## Density and effective hole mass in a set of crystals that contain lanthanum

Here we have 10 crystals that contain lanthanum, and for each of them the density and effective hole mass as calculated with PBE. The calculations were run in VASP.

| crystal | structure | density (g/cm³) | hole mass (mₑ) |
|---|---|---|---|
| LaTaO4 | P2/c | 7.554 | 1.92 |
| La2LuAlO6 | R3 | 6.741 | 1.69 |
| LiLa2RuO6 | P2_1/c | 6.340 | 2.27 |
| La2YAlO6 | R-3 | 6.108 | 1.46 |
| LaAl2FeO6 | R32 | 5.485 | 1.27 |
| La2ScAlO6 | P-6m2 | 5.090 | 2.33 |
| La2SnPbS6 | I4/m | 5.069 | 0.52 |
| BaLa3Sb3S | P-6m2 | 4.926 | 0.32 |
| NaLaHf2S6 | Amm2 | 4.777 | 0.74 |
| LaAlSe3 | R3c | 4.155 | 0.93 |

There is a tendency here: where the density is higher, the effective hole mass is mostly larger as well. One exception is La2LuAlO6 compared with La2ScAlO6. Although the density of La2LuAlO6 is higher, at 6.741 g/cm³ against 5.090 g/cm³, its effective hole mass of 1.69 mₑ is smaller than the 2.33 mₑ of La2ScAlO6.

We see the same kind of departure with La2SnPbS6 and LaAlSe3. Here the density is higher for La2SnPbS6 (5.069 g/cm³) than for LaAlSe3 (4.155 g/cm³), and still the effective hole mass of La2SnPbS6 is smaller, at 0.52 mₑ as opposed to 0.93 mₑ for LaAlSe3. The density spans from 4.155 g/cm³ for LaAlSe3 up to 7.554 g/cm³ for LaTaO4.